## Computed density and minimum optical phonon frequency for a set of crystals of three elements

For 11 crystals of three elements, the density and minimum optical phonon frequency listed here were obtained from calculations with PBE, carried out in VASP.

```
crystal	structure	density (g/cm³)	min. optical phonon at Γ (cm⁻¹)
Ta2Nb3N5	C2	10.79	195.12
MnAg2Sn	Heusler	8.60	95.45
Li2GaPt	F-43m	8.29	144.68
LiCdAg2	Heusler	7.69	84.14
ZrTaSi2	R-3m	7.46	136.47
CdRh2O4	spinel	7.22	115.45
LaTaO4	I-4m2	6.45	-114.06
LaCuO2	R-3m	5.30	108.02
GaInAs2	R3m	5.20	49.45
Al2Ga3Sb5	R3m	4.81	32.36
Na3CuCl4	P-43m	2.09	56.58
```

In general, a higher minimum optical phonon frequency is accompanied by a higher density, though the relation is not strict. Compare ZrTaSi2 and MnAg2Sn: the minimum optical phonon frequency is higher for ZrTaSi2 (136.47 cm⁻¹ against 95.45 cm⁻¹), whereas the density of ZrTaSi2 is lower (7.46 g/cm³ against 8.60 g/cm³). This does not follow the tendency. The values of density lie between 2.09 g/cm³, found for Na3CuCl4, and 10.79 g/cm³, found for Ta2Nb3N5. The 3 crystals that contain tantalum have a mean density of 8.23 g/cm³, while the remaining crystals have a mean of 6.15 g/cm³. By convention, an imaginary phonon frequency is reported in the table as a negative value. A structure that shows one is not stable in this form.